Computed maximum atomic spin moment and defect formation energy of point defects in crystals that contain oxygen

We calculated the maximum atomic spin moment and defect formation energy of 14 point defects in crystals that contain oxygen with r2SCAN in VASP 6.6.1, and the table collects the results.

| crystal | crystal structure | defect | max. spin moment of an atom (μB) | defect formation energy (eV) |
|---|---|---|---|---|
| MgV2O6 | C2/m | V vacancy, cell of 26 atoms | 0.8 | 11.763 |
| FeSbO4 | I-4m2 | O vacancy (next to 2 Fe and 1 Sb), cell of 35 atoms | 4.0 | 3.475 |
| ZrHfO4 | Pmn2_1 | Zr vacancy, cell of 23 atoms | 0.7 | 17.817 |
| GeBi2O5 | Cmc2_1 | Bi vacancy, cell of 31 atoms | 0.1 | 7.283 |
| Na3ClO | Pm-3m | Cl vacancy, cell of 39 atoms | 0.0 | 4.917 |
| Ag2ReTcO8 | I-4 | Ag vacancy (site 1 of 2), cell of 23 atoms | 0.2 | 1.886 |
| LuYTa2O8 | C2 | Ta interstitial, cell of 25 atoms | 0.3 | 5.177 |
| Rb3NbO8 | I-42m | Rb vacancy (8-fold site), cell of 23 atoms | 0.1 | 4.354 |
| CaRuPb2O6 | R-3 | Pb vacancy, cell of 29 atoms | 1.4 | 3.732 |
| CaFeSeO | Pnma | Ca vacancy, cell of 31 atoms | 3.7 | 4.446 |
| Li3AlGa2O6 | C2/m | Li vacancy (site 2 of 2), cell of 35 atoms | 0.1 | 5.375 |
| LiNiP2O7 | C2 | P vacancy, cell of 32 atoms | 1.6 | 11.007 |
| HfTi3O8 | Immm | Ti vacancy (site 1 of 2), cell of 35 atoms | 0.4 | 15.162 |
| CdO | zinc blende | Cd vacancy, cell of 31 atoms | 0.3 | 3.317 |

The defect formation energy and the maximum atomic spin moment vary here without a clear connection. Among these crystals, the Ag vacancy in Ag2ReTcO8 has the lowest defect formation energy, 1.886 eV, while that of the Zr vacancy in ZrHfO4 is highest, 17.817 eV. Defect energies are given for neutral defects, with atoms exchanged with the pure elements.